### Maximum shift of a host atom and density of states near the Fermi level for a set of nitrogen interstitials

Calculated with PBEsol in Quantum ESPRESSO, the maximum shift of a host atom and density of states near the Fermi level of 14 nitrogen interstitials are summarized in the following table.

```json
[
  {"crystal": "Nb", "crystal structure": "bcc", "defect": "N interstitial, cell of 33 atoms", "max. shift of a host atom (Å)": 0.40, "DOS within 0.4 eV of the Fermi level (states/eV per atom)": 1.122},
  {"crystal": "Co", "crystal structure": "fcc", "defect": "N interstitial, cell of 28 atoms", "max. shift of a host atom (Å)": 0.08, "DOS within 0.4 eV of the Fermi level (states/eV per atom)": 1.052},
  {"crystal": "V2H", "crystal structure": "I4_1/amd", "defect": "N interstitial, cell of 25 atoms", "max. shift of a host atom (Å)": 2.42, "DOS within 0.4 eV of the Fermi level (states/eV per atom)": 0.538},
  {"crystal": "Nb2CS", "crystal structure": "P6_3/mmc", "defect": "N interstitial, cell of 33 atoms", "max. shift of a host atom (Å)": 0.14, "DOS within 0.4 eV of the Fermi level (states/eV per atom)": 0.453},
  {"crystal": "SrPd2", "crystal structure": "cubic Laves", "defect": "N interstitial, cell of 25 atoms", "max. shift of a host atom (Å)": 0.33, "DOS within 0.4 eV of the Fermi level (states/eV per atom)": 0.440},
  {"crystal": "VMoN2", "crystal structure": "P-3m1", "defect": "N interstitial, cell of 37 atoms", "max. shift of a host atom (Å)": 0.57, "DOS within 0.4 eV of the Fermi level (states/eV per atom)": 0.421},
  {"crystal": "NbC", "crystal structure": "rock salt", "defect": "N interstitial, cell of 55 atoms", "max. shift of a host atom (Å)": 0.25, "DOS within 0.4 eV of the Fermi level (states/eV per atom)": 0.352},
  {"crystal": "Cu2As", "crystal structure": "P4/nmm", "defect": "N interstitial, cell of 25 atoms", "max. shift of a host atom (Å)": 0.48, "DOS within 0.4 eV of the Fermi level (states/eV per atom)": 0.324},
  {"crystal": "HfN", "crystal structure": "rock salt", "defect": "N interstitial, cell of 33 atoms", "max. shift of a host atom (Å)": 0.32, "DOS within 0.4 eV of the Fermi level (states/eV per atom)": 0.281},
  {"crystal": "ZnCu2", "crystal structure": "I4/mmm", "defect": "N interstitial, cell of 28 atoms", "max. shift of a host atom (Å)": 0.25, "DOS within 0.4 eV of the Fermi level (states/eV per atom)": 0.277},
  {"crystal": "Ag", "crystal structure": "fcc", "defect": "N interstitial, cell of 28 atoms", "max. shift of a host atom (Å)": 0.13, "DOS within 0.4 eV of the Fermi level (states/eV per atom)": 0.273},
  {"crystal": "TiTaC2", "crystal structure": "R-3m", "defect": "N interstitial, cell of 29 atoms", "max. shift of a host atom (Å)": 0.17, "DOS within 0.4 eV of the Fermi level (states/eV per atom)": 0.267},
  {"crystal": "ZrN", "crystal structure": "NiAs type", "defect": "N interstitial, cell of 37 atoms", "max. shift of a host atom (Å)": 0.65, "DOS within 0.4 eV of the Fermi level (states/eV per atom)": 0.253},
  {"crystal": "In2PN", "crystal structure": "P3m1", "defect": "N interstitial, cell of 37 atoms", "max. shift of a host atom (Å)": 0.54, "DOS within 0.4 eV of the Fermi level (states/eV per atom)": 0.229}
]
```

In the present data, maximum shift of a host atom and density of states near the Fermi level vary largely independently of each other.